# Calculated minimum direct gap and volume per atom for crystals of two elements

Entries: 13 crystals of two elements. For each, minimum direct gap and volume per atom as calculated with r2SCAN+rVV10 (unnamed code).

```
crystal  structure  minimum direct gap (eV)  volume per atom (Å³)
AlN        WC type                      2.3                   8.8
AlN       wurtzite                      4.9                  10.4
HfO2      P4_2/mnm                      4.5                  12.5
RuSi         P2_13                      0.4                  12.9
CaH2      fluorite                      3.4                  13.1
Nb2O5         Cmmm                      2.7                  13.7
PbO         P4/nmm                      2.7                  19.8
AlP       wurtzite                      2.9                  20.5
AlS       P6_3/mmc                      2.7                  21.8
ZnSb          Pbca                      0.7                  24.0
CaCl2     fluorite                      5.3                  24.7
PbTe          Cmcm                      1.2                  33.8
CdI2          P3m1                      2.9                  35.9
```

Of all entries, CaCl2 has the largest minimum direct gap and RuSi the smallest (5.3 eV and 0.4 eV). The table gives no clear link between volume per atom and minimum direct gap. Volume per atom is almost the same for RuSi and CaH2, 12.9 Å³ and 13.1 Å³. Minimum direct gap differs clearly: 0.4 eV and 3.4 eV.